## Crystals that contain calcium: calculated formation energy, band gap and mean nearest-neighbour distance

We calculated the formation energy, band gap and mean nearest-neighbour distance for 6 crystals that contain calcium and collected the results in the table below. The method was r2SCAN+D3(BJ), and the program was the unnamed code.

| crystal | structure | formation energy (eV/atom) | band gap (eV) | mean nearest-neighbour distance (Å) |
|---|---|---|---|---|
| Ca2SiGeN4 | I-4 | -1.1875 | 4.39 | 1.929 |
| SrCaZrTiO6 | I-4 | -3.5378 | 3.32 | 2.079 |
| Ca2PN3 | Cmce | -1.4142 | 3.14 | 1.895 |
| Ca2AlAgS4 | I-42m | -1.5684 | 2.47 | 2.410 |
| BaCaAlRuO6 | F-43m | -2.5677 | 0.56 | 2.079 |
| CaCu2Sn2 | C2/m | -0.3452 | 0.00 | 2.654 |

When we sorted the crystals by mean nearest-neighbour distance, the band gap mostly went the other way: where the mean nearest-neighbour distance was larger, the band gap was usually smaller. The trend breaks for Ca2SiGeN4 and Ca2PN3. Although the mean nearest-neighbour distance of Ca2SiGeN4 is larger (1.929 Å, compared with 1.895 Å for Ca2PN3), the band gap of Ca2SiGeN4 is larger (4.39 eV, compared with 3.14 eV).